## Films with (11-20) faces: density of states near the Fermi level and work function

The table below holds density of states near the Fermi level and work function for 10 films with (11-20) faces. All values were calculated with HSE06 using VASP. Structures relaxed beforehand with r2SCAN.

| crystal | crystal structure | film | DOS within 0.2 eV of the Fermi level (states/eV per atom) | work function (eV) |
|---|---|---|---|---|
| AlB2(11-20) | P6/mmm | 7.5 Å | 0.15 | 4.984 |
| BaSi2(11-20) | CdI2 type | 10.1 Å | 0.19 | 2.998 |
| TaNbC(11-20) | P3m1 | 6.2 Å | 0.50 | 3.307 |
| TiTaCN(11-20) | R3m | 4.6 Å | 0.26 | 3.794 |
| InAgSe2(11-20) | R-3m | 5.9 Å | 0.14 | 4.880 |
| CaSi2(11-20) | R-3m | 7.7 Å | 0.17 | 3.525 |
| In2TeSe(11-20) | R-3m | 6.4 Å | 0.28 | 4.596 |
| ScAuSi(11-20) | P-6m2 | 6.3 Å | 0.32 | 4.397 |
| HfBe2(11-20) | P6/mmm | 3.8 Å | 0.60 | 4.243 |
| ZnCuTe2(11-20) | P3m1 | 6.2 Å | 0.40 | 5.700 |

In this set, density of states near the Fermi level does not follow work function in any clear way. Of all entries, HfBe2(11-20) has the highest density of states near the Fermi level and InAgSe2(11-20) the lowest (0.60 states/eV per atom and 0.14 states/eV per atom).